Listed in this table are 8 crystals of three elements, together with their band gap, elastic constant C13, bulk modulus and Debye temperature. All values were calculated with PBE using the unnamed plane-wave code.

| crystal | structure | band gap (eV) | C13 (GPa) | bulk modulus (GPa) | elastic Debye temperature (K) |
|---|---|---|---|---|---|
| TiAlCu2 | P4/mmm | 0.0 | 117 | 125.8 | 399.1 |
| ZnHgO2 | P3m1 | 0.0 | 82 | 94.9 | 214.4 |
| InAgS2 | I-42d | 0.3 | 46 | 52.3 | 210.8 |
| AlBP2 | P3m1 | 0.5 | 43 | 102.5 | 686.5 |
| CdZnS2 | R3m | 1.3 | 39 | 59.2 | 269.5 |
| GaAlP2 | P-4m2 | 1.6 | 57 | 79.8 | 472.4 |
| InPS4 | I-4 | 2.3 | 15 | 16.3 | 214.7 |
| YGaO3 | R32 | 3.0 | 108 | 158.7 | 469.5 |

The elastic constant C13 ranges from 15 GPa for InPS4 to 117 GPa for TiAlCu2. In general, a higher elastic constant C13 is accompanied by a higher bulk modulus, though the relation is not strict. An exception is found in GaAlP2 and AlBP2. The elastic constant C13 of GaAlP2 is higher (57 GPa against 43 GPa), but its bulk modulus, at 79.8 GPa, is lower than that of AlBP2, at 102.5 GPa. Averaged over the 3 crystals that contain sulfur, the elastic constant C13 amounts to 33 GPa. For the others, the average is 81 GPa.

It is common for PBE to give band gaps smaller than measured ones.